# Crystals of space group Amm2 that contain germanium: calculated mean nearest-neighbour distance and density of states near the Fermi level

Collected here are the mean nearest-neighbour distance and density of states near the Fermi level of 11 crystals of space group Amm2 that contain germanium. None of the values is taken from experiment, since each was obtained in a PBE calculation with VASP 6.6.1.

\begin{tabular}{lrr}
\hline
crystal & mean nearest-neighbour distance (Å) & DOS within 0.2 eV of the Fermi level (states/eV per atom) \\
\hline
WMoSi2Ge2 & 2.64 & 0.15 \\
Mo2SiGe3 & 2.66 & 0.19 \\
W2SiGe3 & 2.67 & 0.24 \\
NiPdGe & 2.42 & 0.28 \\
Au4GePbP4 & 2.38 & 0.33 \\
Mg4SiGe3 & 2.78 & 0.37 \\
NbGeO3 & 1.97 & 0.37 \\
ZrTiGe2 & 2.67 & 0.45 \\
HfTiGe2 & 2.66 & 0.46 \\
Ti3Pd2PtGe3 & 2.58 & 0.53 \\
RuMoSi2Ge2 & 2.64 & 0.56 \\
\hline
\end{tabular}

Across this table, the density of states near the Fermi level and the mean nearest-neighbour distance show no clear relation to each other. Splitting the table into the 3 crystals that contain titanium and the rest, we obtain mean density of states near the Fermi level values of 0.48 states/eV per atom and 0.31 states/eV per atom, respectively.

Whether every one of these crystals can be made is not something these calculations reveal, and some of them exist only on paper.